### Point defects in crystals that contain oxygen: defect formation energy, maximum shift of a host atom and outward shift of the neighbours

The table below lists the defect formation energy, maximum shift of a host atom and outward shift of the neighbours of 11 point defects in crystals that contain oxygen, calculated with MACE-MPA-0+D3(BJ) in MACE.

| crystal | crystal structure | defect | defect formation energy (eV) | max. shift of a host atom (Å) | mean outward shift of neighbours (Å) |
|---|---|---|---|---|---|
| Hf3TiO8 | I-42m | Hf vacancy (8-fold site), cell of 23 atoms | 16.90 | 0.3 | 0.20 |
| MgZnCdO3 | P3m1 | Zn-on-Mg antisite (site 2 of 2), cell of 36 atoms | 2.50 | 0.0 | 0.01 |
| BaSrTi2O6 | P4mm | O vacancy (site 1 of 4), cell of 29 atoms | 5.23 | 0.2 | 0.15 |
| ZrHfO4 | Pmmn | Zr-on-Hf antisite, cell of 48 atoms | 0.62 | 0.0 | 0.03 |
| Tl2O | – | O vacancy, sheet, cell of 35 atoms | 2.37 | 0.1 | 0.04 |
| Al3GaO6 | R3 | Al vacancy (site 2 of 3), cell of 39 atoms | 12.40 | 0.2 | 0.16 |
| ZnI2O6 | P3 | I vacancy (site 2 of 2), cell of 26 atoms | 6.25 | 0.9 | 0.43 |
| ZnSiO3 | R32 | Zn-on-Si antisite, cell of 40 atoms | 5.32 | 0.3 | 0.20 |
| Mg3Zn5O8 | Cm | Mg-on-Zn antisite (site 1 of 4), cell of 32 atoms | -2.55 | 0.0 | -0.02 |
| TiO2 | C2/m | Ti vacancy (5-fold site), cell of 35 atoms | 2.40 | 1.3 | 0.24 |
| Na5ReO6 | C2/m | O vacancy (site 1 of 2), cell of 35 atoms | 3.88 | 0.3 | 0.29 |

The outward shift of the neighbours was largest for the I vacancy in ZnI2O6 (0.43 Å) and smallest for the Mg-on-Zn antisite in Mg3Zn5O8 (-0.02 Å). As a tendency, a larger outward shift of the neighbours went with a larger maximum shift of a host atom in this table. Comparing the I vacancy in ZnI2O6 with the Ti vacancy in TiO2 gave an exception. The I vacancy in ZnI2O6 had a larger outward shift of the neighbours, 0.43 Å against 0.24 Å, and still a maximum shift of a host atom that was smaller, 0.9 Å against 1.3 Å. All defects were treated as neutral. Their energies refer to atoms exchanged with the pure elements.